## Table of crystals of two elements with volume per atom and density

Here are 9 crystals of two elements with their volume per atom and density. These values come from MACE-MPA-0 calculations run in MACE.

| crystal | structure | volume per atom (Å³) | density (g/cm³) |
|---|---|---|---|
| HfO2 | P3_121 | 25.272 | 4.6 |
| AlSb | CsCl type | 22.061 | 5.6 |
| Si3Ge | R3m | 21.075 | 3.1 |
| Si11C | C2 | 18.491 | 2.4 |
| Ni3Te2 | P2_1/m | 17.485 | 8.2 |
| Ti7Nb | Im-3m | 17.114 | 5.2 |
| RhRu5 | Pmm2 | 13.887 | 12.1 |
| AlCu3 | Pmmn | 12.448 | 7.3 |
| CoNi | P4/nmm | 10.943 | 8.9 |

The volume per atom ranges from 10.943 Å³ for CoNi up to 25.272 Å³ for HfO2. Looking down the columns, crystals with a larger volume per atom usually show a lower density. HfO2 and Si11C go against the trend. The volume per atom is larger for HfO2 (25.272 Å³ versus 18.491 Å³), but the density of HfO2 (4.6 g/cm³) is higher than that of Si11C (2.4 g/cm³). The atoms of HfO2 take up more room than those of Si11C, yet HfO2 is the denser of the two. The reason is that its atoms are heavier on average: 70.2 u against 26.7 u.